# Table of work function and density of states near the Fermi level: films that contain indium

For 18 films that contain indium, the following table gives the work function and density of states near the Fermi level. All values were calculated with LDA, using VASP 6.6.1.

| crystal | crystal structure | film | work function (eV) | DOS within 0.2 eV of the Fermi level (states/eV per atom) |
|---|---|---|---|---|
| InAu3(100) | Pmmn | 4.7 Å | 5.01 | 0.383 |
| InCoCuAu(110) | F-43m | 6.4 Å | 4.98 | 1.033 |
| In4Au3Si2(111) | – | 11 Å, Si at the surface | 4.95 | 0.344 |
| In2Ni2Ge(0001) | – | 10 Å, Ge at the surface | 4.93 | 0.431 |
| InNi4Sb(11-20) | P-6m2 | 6.3 Å | 4.88 | 0.832 |
| InPt2As(100) | Pmn2_1 | 7.4 Å | 4.85 | 0.376 |
| InNi(10-10) | P6/mmm | 14.8 Å | 4.65 | 0.640 |
| GaInTe2(11-20) | R-3m | 6.3 Å | 4.57 | 0.282 |
| MgAl2InSi2(100) | Pmn2_1 | 4.0 Å | 4.57 | 0.502 |
| In3Ni2(0001) | P-3m1 | 5.2 Å | 4.55 | 0.581 |
| AlIn2Ni2(0001) | – | 10 Å, Al at the surface | 4.53 | 0.357 |
| InAg(100) | – | 7 Å, In at the surface | 4.52 | 0.375 |
| InPd2As(100) | Pmn2_1 | 3.5 Å | 4.51 | 0.664 |
| Al2In4Au3(111) | – | 11 Å, Al at the surface | 4.48 | 0.387 |
| Ti2InAg(110) | P4mm | 7.0 Å | 4.42 | 1.456 |
| InSb(010) | Pmmn | 17.5 Å | 4.42 | 0.471 |
| LiInO(110) | P4/mmm | 6.2 Å | 4.12 | 0.183 |
| InTl3Pb2(11-20) | – | 10 Å, In at the surface | 4.11 | 0.501 |

Looking down the column for work function, we find the largest value for InAu3(100) (5.01 eV) and the smallest for InTl3Pb2(11-20) (4.11 eV). There is no obvious connection here between work function and density of states near the Fermi level. With a work function of 5.01 eV, InAu3(100) is very close to InCoCuAu(110), at 4.98 eV. The density of states near the Fermi level is another matter: 0.383 states/eV per atom for InAu3(100), 1.033 states/eV per atom for InCoCuAu(110).